## Computed minimum direct gaps of crystals that contain iodine

Below you find the minimum direct gaps for 11 crystals that contain iodine. The numbers are calculated values. We used PBE in Quantum ESPRESSO. We did not relax the structures with the same method. That step was done with PBEsol. Unlike the other columns, the mean atomic mass depends only on the formula.

```
crystal	structure	mean atomic mass (u)	minimum direct gap (eV)
Mg2AsI	R3m	62.61	0.786
CaZnAsI	Pmm2	76.82	1.625
Ag5PS4I2	Amm2	79.36	1.374
RbLi2BiI6	Fm-3m	106.97	2.379
RbNa2BiI6	Fm-3m	110.18	2.405
CaHgAsI	Pmm2	110.62	1.542
RbK2BiI6	Fm-3m	113.40	2.894
Rb2SnPbI6	P4/mmm	125.82	0.624
CsSnI3	cubic perovskite	126.46	0.196
CsPbI3	cubic perovskite	144.16	1.281
CsPbI3	I4/mcm	144.16	1.415
```

The largest minimum direct gap belongs to RbK2BiI6 (2.894 eV). The smallest minimum direct gap belongs to CsSnI3 (0.196 eV). There is no clear link between the mean atomic mass and the minimum direct gap here. Among the crystals that contain bismuth, 3 in all, the mean minimum direct gap is 2.559 eV. Among the others it is 1.105 eV.